**Point defects in crystals that contain arsenic: outward shift of the neighbours and maximum gap near the Fermi level**

Below are 8 point defects in crystals that contain arsenic. The outward shift of the neighbours and maximum gap near the Fermi level in the table come from r2SCAN calculations run in VASP 6.6.1.

```
crystal      crystal structure                                             defect  mean outward shift of neighbours (Å)  max. gap near the Fermi level (eV)
MgSiAs2O8                 Amm2          O vacancy (site 3 of 4), cell of 23 atoms                                −0.053                                 2.9
Mg4AsBr3Cl2              P-62m                Br-on-Cl antisite, cell of 30 atoms                                 0.102                                 2.7
Al3In2As5                  R3m  As-on-Al antisite (site 3 of 3), cell of 30 atoms                                 0.139                                 0.6
Al5InAs6                    Cm         As vacancy (site 2 of 6), cell of 23 atoms                                −0.091                                 0.5
In2AsP                    P3m1                       As vacancy, cell of 35 atoms                                −0.209                                 0.5
Al2GaSb2As                Imm2                Ga-on-Sb antisite, cell of 30 atoms                                −0.142                                 0.5
Al4SbAs2P                  I-4         As vacancy (site 2 of 2), cell of 31 atoms                                −0.184                                 0.4
GaInAs2                  P-4m2                In-on-Ga antisite, cell of 32 atoms                                 0.142                                 0.3
```

For this set, knowing the outward shift of the neighbours tells you little about the maximum gap near the Fermi level. The extremes of the outward shift of the neighbours are the In-on-Ga antisite in GaInAs2 at 0.142 Å and the As vacancy in In2AsP at −0.209 Å.